Sheets that contain sulfur: band gap and electron affinity

Calculated band gap and electron affinity of 9 sheets that contain sulfur. Method optB88-vdW, program VASP. The structures used had been relaxed with PBE+D3(BJ).

\begin{tabular}{lrrr}
\hline
crystal & form & band gap (eV) & electron affinity (eV) \\
\hline
GaS & single layer & 2.5 & 4.053 \\
WS2 & 2 layers & 1.4 & 4.184 \\
WSeS & 2 layers & 1.1 & 3.686 \\
Mo2SeS3 & 2 layers & 1.0 & 4.186 \\
Bi2S2O & single layer & 1.0 & 4.290 \\
WMoS4 & 4 layers & 0.9 & 4.546 \\
MoSeS & 2 layers & 0.9 & 3.960 \\
PtSnS4 & 3 layers & 0.9 & 5.368 \\
SnSeS & 5 layers & 0.7 & 5.601 \\
\hline
\end{tabular}

Mostly, a crystal with a larger band gap has a smaller electron affinity. An exception is Mo2SeS3: its band gap is larger than that of MoSeS (1.0 eV against 0.9 eV), yet its electron affinity is larger (4.186 eV against 3.960 eV).